## Tabulated ionisation energy, minimum direct gap and electron affinity for films with (100) faces

Each of the 7 films with (100) faces in the table has been treated with LAK in VASP 6.6.1, and the ionisation energy, minimum direct gap and electron affinity given there are the results of these calculations. Relaxation of the crystal structures had been carried out with r2SCAN before the present calculations.

```json
[
  {"crystal": "ZrSe2(100)", "crystal structure": "Pca2_1", "film": "13.3 Å", "ionisation energy (eV)": 4.5, "minimum direct gap (eV)": 1.375, "electron affinity (eV)": 3.2},
  {"crystal": "Si3Sn(100)", "crystal structure": "C2/m", "film": "6.6 Å, H-capped", "ionisation energy (eV)": 5.0, "minimum direct gap (eV)": 1.741, "electron affinity (eV)": 3.2},
  {"crystal": "Ge(100)", "crystal structure": "P4_32_12", "film": "5.9 Å, H-capped", "ionisation energy (eV)": 5.4, "minimum direct gap (eV)": 1.941, "electron affinity (eV)": 3.4},
  {"crystal": "Ag3PS4(100)", "crystal structure": "Pmn2_1", "film": "15.1 Å", "ionisation energy (eV)": 5.9, "minimum direct gap (eV)": 2.279, "electron affinity (eV)": 3.6},
  {"crystal": "GeO2(100)", "crystal structure": "rutile", "film": "4.4 Å", "ionisation energy (eV)": 9.1, "minimum direct gap (eV)": 3.594, "electron affinity (eV)": 5.6},
  {"crystal": "PbHBrO(100)", "crystal structure": "Pnma", "film": "7.3 Å", "ionisation energy (eV)": 6.8, "minimum direct gap (eV)": 3.615, "electron affinity (eV)": 3.5},
  {"crystal": "LiC(100)", "crystal structure": "Immm", "film": "5.4 Å", "ionisation energy (eV)": 6.3, "minimum direct gap (eV)": 3.912, "electron affinity (eV)": 2.4}
]
```

Where the ionisation energy is higher, the minimum direct gap is usually larger too. The tendency is not without exceptions. Thus GeO2(100) has a higher ionisation energy than LiC(100) (9.1 eV against 6.3 eV), yet its minimum direct gap is smaller: 3.594 eV compared with 3.912 eV. At the upper end of the minimum direct gap values stands LiC(100) with 3.912 eV. The lower end is held by ZrSe2(100), with 1.375 eV.